**Crystals that contain oxygen: computed effective hole mass and mean nearest-neighbour distance**

The table below lists effective hole mass and mean nearest-neighbour distance for 11 crystals that contain oxygen, all calculated with PBE+D3 in CP2K 2026.2.

```
crystal            hole mass (mₑ)  mean nearest-neighbour distance (Å)
Sr4P2O (I4/mmm)               0.6                               2.6929
LiBrO3 (R3m)                  1.3                               1.7717
ZnSnO2 (P4mm)                 1.1                               2.0880
SrO (rock salt)               0.8                               2.5837
MgZnSn2O4 (I4mm)              1.5                               2.0900
Li2GaInO4 (P-3m1)             1.4                               1.8582
ZnGeO3 (R3c)                  2.7                               1.9202
MgO (rock salt)               0.9                               2.1105
LiP2HO6 (R32)                 3.1                               1.6522
CaO (rock salt)               0.9                               2.3997
AlInO3 (R3c)                  2.7                               1.9471
```

The effective hole mass is largest for LiP2HO6, at 3.1 mₑ, and smallest for Sr4P2O, at 0.6 mₑ. In most cases a larger effective hole mass goes along with a smaller mean nearest-neighbour distance. Compare AlInO3 with LiBrO3: AlInO3 has the larger effective hole mass, 2.7 mₑ against 1.3 mₑ, and still its mean nearest-neighbour distance is larger, 1.9471 Å against 1.7717 Å.